**The band gap and mean nearest-neighbour distance of crystals that contain zinc**

Below are calculated band gap and mean nearest-neighbour distance for 7 crystals that contain zinc. The calculations used PBE and ran in VASP 6.6.1.

\begin{tabular}{lrrr}
\hline
crystal & structure & band gap (eV) & mean nearest-neighbour distance (Å) \\
\hline
Cs6ZnSe4 & P6\_3mc & 1.5 & 3.15 \\
Na2ZnO2 & Ibam & 1.4 & 2.13 \\
ZnGeO3 & R32 & 1.3 & 1.95 \\
LiZn3 & P6\_3/mmc & 0.0 & 2.70 \\
ZnSe & NiAs type & 0.0 & 2.70 \\
ZnPb2Se3 & Immm & 0.0 & 2.83 \\
Mg2Zn & I4/mmm & 0.0 & 2.87 \\
\hline
\end{tabular}

There is no obvious pattern between the band gap and the mean nearest-neighbour distance in these data. At the top for mean nearest-neighbour distance stands Cs6ZnSe4, with 3.15 Å. At the bottom stands ZnGeO3, with 1.95 Å.